I used MACE 0.3.16 with MACE-MPA-0 to calculate the formation energy and mean nearest-neighbour distance for 12 crystals of four elements. The table gives the values I obtained.

<table>
<tr><th>crystal</th><th>structure</th><th>formation energy (eV/atom)</th><th>mean nearest-neighbour distance (Å)</th></tr>
<tr><td>AlIn2BO6</td><td>R32</td><td>-2.140</td><td>1.67</td></tr>
<tr><td>Cs2CdSe2O6</td><td>R-3m</td><td>-1.415</td><td>2.07</td></tr>
<tr><td>GaInTeSe</td><td>P4/mbm</td><td>-0.418</td><td>2.71</td></tr>
<tr><td>GaSnPbH</td><td>P3m1</td><td>0.137</td><td>2.19</td></tr>
<tr><td>YSc2TiO6</td><td>P4/mmm</td><td>-2.692</td><td>2.16</td></tr>
<tr><td>BaCu4Pb3Te8</td><td>I4mm</td><td>-0.362</td><td>2.78</td></tr>
<tr><td>Ti2Nb2CoRu3</td><td>Fmmm</td><td>-0.392</td><td>2.69</td></tr>
<tr><td>NbMoCN</td><td>R3m</td><td>-0.465</td><td>2.16</td></tr>
<tr><td>Sr2ZrTiO6</td><td>P4mm</td><td>-3.307</td><td>2.12</td></tr>
<tr><td>ZrTiPb2O6</td><td>I4mm</td><td>-2.516</td><td>2.06</td></tr>
<tr><td>Al2In4Sb5N</td><td>P3m1</td><td>-0.019</td><td>2.59</td></tr>
<tr><td>TaMoCN</td><td>Pmm2</td><td>-0.446</td><td>2.20</td></tr>
</table>

The formation energy ranges from -3.307 eV/atom for Sr2ZrTiO6 to 0.137 eV/atom for GaSnPbH. As far as I can see, the mean nearest-neighbour distance tends to be larger where the formation energy is higher, with some exceptions. For GaSnPbH and GaInTeSe, the relation is reversed. The formation energy of GaSnPbH is higher (0.137 eV/atom against -0.418 eV/atom), but its mean nearest-neighbour distance is smaller (2.19 Å against 2.71 Å). Averaged over the 5 crystals that contain oxygen, the formation energy is -2.414 eV/atom. For the remaining crystals the average is -0.281 eV/atom.